Computed ionisation energy, electron affinity and band gap across sheets that contain oxygen

For 9 sheets that contain oxygen we calculated the ionisation energy, electron affinity and band gap with HSE06@PBE in GPAW, and the results are in the table below. Before these calculations, all structures were relaxed with r2SCAN+rVV10.

| crystal | form | ionisation energy (eV) | electron affinity (eV) | band gap (eV) |
|---|---|---|---|---|
| B2O3 | 3 layers | 8.71 | 1.792 | 6.92 |
| SnPHO3 | single layer | 6.84 | 1.734 | 5.11 |
| MgH2O2 | 4 layers | 5.82 | 0.812 | 5.01 |
| HfSnO3 | single layer | 6.21 | 1.543 | 4.67 |
| NbSn2BiO6 | single layer | 6.05 | 2.124 | 3.93 |
| CdH2O2 | 3 layers | 5.56 | 2.049 | 3.51 |
| Hg2MoO4 | 2 layers | 7.35 | 4.281 | 3.07 |
| GeO | 2 layers | 5.47 | 3.208 | 2.26 |
| SnPbO2 | 2 layers | 4.72 | 2.747 | 1.97 |

Of all crystals in the table, B2O3 has the largest band gap (6.92 eV) and SnPbO2 the smallest band gap (1.97 eV). On the whole, the electron affinity and the band gap move in opposite directions: a larger electron affinity tends to come with a smaller band gap. The trend breaks for B2O3 and MgH2O2. B2O3 has an electron affinity of 1.792 eV and MgH2O2 one of 0.812 eV, yet the band gap is 6.92 eV for B2O3 and 5.01 eV for MgH2O2, so larger for B2O3.